### Minimum direct gaps for crystals of space group P4/mmm

This table holds calculated minimum direct gaps for 8 crystals of space group P4/mmm. The method was HSE06, and the program was the unnamed code. Relaxation of the structures preceded these runs and used r2SCAN. Mean atomic mass comes from the formula, not from the calculations.

```
crystal,minimum direct gap (eV),mean atomic mass (u)
SnPb3Te2S2,0.18,132.5
ZrHfPb2O6,3.49,78.0
HfTiPb2O6,2.88,73.7
Ba2ZrTiO6,3.84,51.0
KLaZr2O6,4.81,45.6
ZrSF2,2.14,40.3
SrTiGa2O6,1.65,37.1
KScTi2O6,3.38,27.6
```

Of all entries, KLaZr2O6 shows the largest minimum direct gap, 4.81 eV. At the other end is SnPb3Te2S2, with 0.18 eV. The minimum direct gap and the mean atomic mass show no clear relation in this table. Split the table by whether the crystals contain zirconium. The 4 that do have a mean minimum direct gap of 3.57 eV. The others have 2.02 eV.

Some of these crystals exist only on paper. Whether all of them can be made is not shown by calculations like these.